**Table of net spin moment per atom, Fermi velocity, degree of spin polarisation near the Fermi level and density of states near the Fermi level for crystals with the Heusler structure**

Below are the net spin moment per atom, Fermi velocity, degree of spin polarisation near the Fermi level and density of states near the Fermi level of 7 crystals with the Heusler structure. All values were calculated with PW91 in GPAW. Structural relaxation had been done separately, with PBEsol.

\begin{tabular}{lrrrr}
\hline
crystal & net moment per atom (μB) & mean Fermi velocity (×10⁵ m/s) & degree of spin polarisation (\%) & DOS within 0.2 eV of the Fermi level (states/eV per atom) \\
\hline
FeCoPd2 & 1.39 & 2.25 & 86 & 1.51 \\
CoCuAg2 & 0.39 & 1.98 & 79 & 1.47 \\
FeCoPt2 & 1.39 & 2.60 & 80 & 1.36 \\
TaFe2W & 0.66 & 3.09 & 58 & 0.88 \\
TiTaFe2 & 0.20 & 3.52 & 63 & 0.78 \\
MnNi2Sn & 0.99 & 4.46 & 29 & 0.65 \\
MnCo2Si & 1.25 & 5.16 & 99 & 0.30 \\
\hline
\end{tabular}

On the whole, the Fermi velocity fell as the density of states near the Fermi level rose, though not in every case. This did not hold for FeCoPd2 and CoCuAg2. FeCoPd2 had a higher density of states near the Fermi level (1.51 states/eV per atom, against 1.47 states/eV per atom for CoCuAg2), and yet its Fermi velocity was higher: 2.25 ×10⁵ m/s against 1.98 ×10⁵ m/s.